Properties of crystals of space group P3m1: lattice parameter c, density, minimum direct gap and mean nearest-neighbour distance

For each of 6 crystals of space group P3m1, the table records the lattice parameter c, density, minimum direct gap and mean nearest-neighbour distance as calculated with r2SCAN+D3(BJ)+SOC in the unnamed code.

```
crystal,c (Å),density (g/cm³),minimum direct gap (eV),mean nearest-neighbour distance (Å)
Ga4TeSeS2,15.9546,4.682,0.548,2.428
Al4TeSeS2,16.3483,3.178,1.464,2.435
MgZn3Te2Se2,13.8707,5.016,0.749,2.529
Zn3CdTe2Se2,13.9856,5.622,0.170,2.538
Hf2Se3S,12.2542,7.082,1.384,2.624
In4TeSeS2,16.7604,5.158,0.322,2.636
```

A larger mean nearest-neighbour distance generally goes with a higher density in this table, with some exceptions. Compared with Ga4TeSeS2, Al4TeSeS2 has the larger mean nearest-neighbour distance (2.435 Å against 2.428 Å) and yet the lower density (3.178 g/cm³ against 4.682 g/cm³). The mean nearest-neighbour distance ranges from 2.428 Å for Ga4TeSeS2 to 2.636 Å for In4TeSeS2. Descending a group in one element gives the series Al4TeSeS2 2.435 Å, Ga4TeSeS2 2.428 Å, In4TeSeS2 2.636 Å, yet the mean nearest-neighbour distance follows no single direction.